# Formation energies of crystals that contain nickel

Below are formation energies of 10 crystals that contain nickel. None of the values is measured. They were computed in VASP 6.6.1 with PBE. Mean atomic mass is derived from the formula. It is not an output of the calculations.

| crystal | structure | mean atomic mass (u) | formation energy (eV/atom) |
|---|---|---|---|
| V4Ni2C | Fd-3m | 47.60 | −0.32 |
| Sr2Ni6Rh3 | R-3c | 76.01 | 0.04 |
| Ni2Cu5 | R-3m | 62.16 | 0.01 |
| Nd6NiGe2S14 | P3 | 66.01 | −1.78 |
| Dy3Al2Ni6 | Im-3m | 81.24 | −0.57 |
| DyGaNi | Pnma | 96.97 | −0.65 |
| NiPt5Si5Ge | Pm | 103.93 | −0.52 |
| MnNiIrSn7 | Fmm2 | 113.68 | −0.08 |
| NiPtC | Fdd2 | 88.59 | 0.44 |
| NiRu3 | Cmc2_1 | 90.48 | 0.09 |

In this set, the formation energy does not follow the mean atomic mass in any clear way. For formation energy, NiPtC leads with 0.44 eV/atom. Nd6NiGe2S14 comes last with −1.78 eV/atom.